Calculated data: volume per atom and density of 8 crystals with the fluorite structure. Method: optB88-vdW. Program: CP2K. The mean atomic mass is given for reference. It follows directly from the formula.

```
crystal  mean atomic mass (u)  volume per atom (Å³)  density (g/cm³)
HgF2                    79.53                 14.86              8.9
TiH2                    16.63                  7.23              3.8
TiO2                    26.62                  9.37              4.7
HfO2                    70.16                 10.74             10.8
ZrO2                    41.07                 11.21              6.1
LuH2                    59.00                 10.35              9.5
CeO2                    57.37                 13.92              6.8
HfS2                    80.87                 20.12              6.7
```

HfS2 has the largest volume per atom in the table, 20.12 Å³. TiH2 has the smallest volume per atom, 7.23 Å³. There is a tendency here. Crystals with a larger volume per atom usually have a higher mean atomic mass.

Compare ZrO2 with LuH2. ZrO2 has the larger volume per atom (11.21 Å³ against 10.35 Å³), but its mean atomic mass is lower (41.07 u against 59.00 u). The series TiO2 9.37 Å³, ZrO2 11.21 Å³, HfO2 10.74 Å³ replaces one element by the next one down its group. The volume per atom goes up at some steps and down at others.